**Density and density of states near the Fermi level computed for crystals that contain bromine**

We calculated the density and density of states near the Fermi level of 9 crystals that contain bromine with r2SCAN+D3(BJ), using VASP, and the results are collected in the following table.

```
crystal	structure	density (g/cm³)	DOS within 0.2 eV of the Fermi level (states/eV per atom)
RuBr3	P6_3/mcm	5.4	0.699
Sr2CuBr2O2	I4/mmm	5.2	0.121
NbAlAs2Br2	P2/m	5.2	0.452
RbHgBr3	cubic perovskite	5.1	0.146
CuBr2	C2/m	5.0	0.693
NbBrN	Pmn2_1	4.9	0.420
HBr	rock salt	4.7	0.399
Cu2SeBr2	Pmmm	4.6	0.778
TiBrO	Pmmn	4.5	0.544
```

Of all entries, Cu2SeBr2 shows the highest density of states near the Fermi level, 0.778 states/eV per atom, and Sr2CuBr2O2 the lowest, 0.121 states/eV per atom. No clear relation between the density of states near the Fermi level and the density is apparent in these data.